Calculations with revTPSS in VASP gave the volume per atom and density of 18 crystals with the cubic perovskite structure. The table below shows the results. The mean atomic mass depends only on the formula. The calculations do not affect it.

| crystal | mean atomic mass (u) | volume per atom (Å³) | density (g/cm³) |
|---|---|---|---|
| CsPbBr3 | 116 | 42.2 | 4.56 |
| CsCaBr3 | 83 | 37.7 | 3.64 |
| BaPbO3 | 79 | 16.2 | 8.04 |
| PbZrO3 | 69 | 14.5 | 7.95 |
| BaSnO3 | 61 | 14.3 | 7.05 |
| HfPbO3 | 87 | 14.1 | 10.25 |
| SnPbO3 | 75 | 13.8 | 8.99 |
| BaNbO3 | 56 | 13.8 | 6.69 |
| SrSnO3 | 51 | 13.7 | 6.15 |
| CaSnO3 | 41 | 13.4 | 5.14 |
| SrNbO3 | 46 | 13.3 | 5.72 |
| ScInO3 | 42 | 13.2 | 5.23 |
| BaTiO3 | 47 | 13.0 | 5.98 |
| PbTiO3 | 61 | 12.3 | 8.17 |
| LaTiO3 | 47 | 12.2 | 6.38 |
| LaAlO3 | 43 | 10.9 | 6.53 |
| AlInO3 | 38 | 10.0 | 6.31 |
| ScAlO3 | 24 | 9.5 | 4.19 |

Most crystals with a larger volume per atom also show a higher mean atomic mass. The tendency does not hold for CaSnO3 and LaTiO3. The volume per atom of CaSnO3 is larger: 13.4 Å³ against 12.2 Å³. But its mean atomic mass is lower: 41 u against 47 u. The smallest volume per atom is found for ScAlO3, with 9.5 Å³. The largest is found for CsPbBr3, with 42.2 Å³.